Films that contain hydrogen: band gap, electron affinity and ionisation energy

We collect here the band gap, electron affinity and ionisation energy of 8 films that contain hydrogen. PBEsol calculations in Quantum ESPRESSO provide every value.

```
crystal	crystal structure	film	band gap (eV)	electron affinity (eV)	ionisation energy (eV)
RbKH2(001)	–	11 Å, Rb at the surface	2.5	0.67	3.189
SiGe3H(010)	–	13 Å, H-capped, H at the surface	0.3	3.99	4.273
Si3GeH(010)	–	13 Å, H-capped, H at the surface	0.5	3.90	4.403
BaHCl(100)	–	9 Å, Ba at the surface	3.5	1.30	4.801
Cs2PtH6(110)	Fm-3m	9.4 Å	3.7	1.47	5.172
Na2AgH3S3(100)	–	11 Å, Ag at the surface	1.7	4.02	5.690
GaHO2(010)	Pnma	6.0 Å	3.0	4.47	7.445
AlHO2(010)	Pnma	4.3 Å	3.9	4.61	8.479
```

Of all entries, AlHO2(010) shows the largest electron affinity (4.61 eV), while RbKH2(001) shows the smallest (0.67 eV). Crystals with a higher ionisation energy tend to have a larger electron affinity as well. BaHCl(100) and SiGe3H(010) run against this trend: BaHCl(100) has the higher ionisation energy (4.801 eV against 4.273 eV), yet its electron affinity is smaller, 1.30 eV against 3.99 eV.